Crystals of three elements: formation energy, mean nearest-neighbour distance and band gap

The formation energy, mean nearest-neighbour distance and band gap below were calculated for 11 crystals of three elements with r2SCAN+D3(BJ), using VASP. Mean atomic mass comes from the formula, not from the calculations.

\begin{tabular}{lrrrr}
\hline
crystal & formation energy (eV/atom) & mean atomic mass (u) & mean nearest-neighbour distance (Å) & band gap (eV) \\
\hline
ReMoTe4 (Cm) & -0.0822 & 132.1 & 2.686 & 0.000 \\
Sb4Te5Se (P2/m) & -0.1613 & 120.4 & 2.997 & 0.195 \\
K3Au3Sb2 (R-3m) & -0.5273 & 119.0 & 3.016 & 1.175 \\
Sb2AsTe2 (C2/m) & -0.0503 & 114.7 & 2.722 & 0.000 \\
Sc3SbTe6 (R3m) & -1.0815 & 102.2 & 2.900 & 0.250 \\
PtSeS (R3m) & -0.4561 & 102.0 & 2.438 & 0.500 \\
In8Se7S (R3m) & -0.6692 & 94.0 & 2.616 & 0.828 \\
GaInSe2 (Cm) & -0.6571 & 85.6 & 2.492 & 1.004 \\
ZrHf3S8 (R-3m) & -1.8813 & 73.6 & 2.537 & 1.203 \\
TaMo3S8 (Imm2) & -1.0981 & 60.4 & 2.411 & 0.000 \\
AlB7N8 (P-6m2) & -1.0050 & 13.4 & 1.502 & 2.986 \\
\hline
\end{tabular}

A higher mean atomic mass tends to go with a larger mean nearest-neighbour distance. Against this tendency, the mean atomic mass of ReMoTe4 exceeds that of K3Au3Sb2 (132.1 u against 119.0 u), while its mean nearest-neighbour distance is smaller: 2.686 Å against 3.016 Å.